### Table of calculated minimum direct gap, mean nearest-neighbour distance and maximum zone-centre phonon frequency without LO shift: crystals of three elements

For 13 crystals of three elements, the minimum direct gap, mean nearest-neighbour distance and maximum zone-centre phonon frequency without LO shift were calculated with r2SCAN using GPAW, and the results are given in the table. It should be kept in mind that the mean atomic mass follows from the formula and is not a calculated result.

```
crystal	structure	mean atomic mass (u)	minimum direct gap (eV)	mean nearest-neighbour distance (Å)	max. phonon at Γ, no LO shift (cm⁻¹)
TiSiC2	P-4m2	24.99	0.83	1.9442	768.17
GaAlP2	P-4m2	39.66	2.03	2.3710	437.40
SrHCl	P6_3/mmc	41.36	4.19	2.6275	1025.78
NaBeSb	P6_3/mmc	51.25	1.94	2.7097	532.30
NaZnAs	P4/nmm	54.43	0.92	2.7317	227.70
CdZnS2	P-4m2	60.48	1.92	2.3936	310.13
RbZn4As3	P4/mmm	71.47	0.29	2.6505	232.41
Ga3InAs4	Amm2	77.96	0.42	2.4796	260.81
NaCdSb	Pnma	85.72	0.44	2.9908	159.47
In3As2P	I-4m2	87.55	0.37	2.6047	304.33
SrCd2As2	P-3m1	92.46	0.66	2.8184	164.64
RbKAu2	Heusler	129.63	1.64	3.4804	99.20
MgHg3Te4	P-43m	142.06	0.44	2.8187	243.50
```

Crystals with a larger mean nearest-neighbour distance tend to have a lower maximum zone-centre phonon frequency without LO shift. The tendency does not hold for NaBeSb and Ga3InAs4. With a mean nearest-neighbour distance of 2.7097 Å, NaBeSb exceeds Ga3InAs4 (2.4796 Å), but its maximum zone-centre phonon frequency without LO shift, 532.30 cm⁻¹, is higher than that of Ga3InAs4, 260.81 cm⁻¹. Despite almost equal mean nearest-neighbour distances, 2.6275 Å for SrHCl and 2.6047 Å for In3As2P, the two differ markedly in maximum zone-centre phonon frequency without LO shift: 1025.78 cm⁻¹ against 304.33 cm⁻¹. The highest maximum zone-centre phonon frequency without LO shift in the table is found for SrHCl (1025.78 cm⁻¹), and the lowest maximum zone-centre phonon frequency without LO shift for RbKAu2 (99.20 cm⁻¹).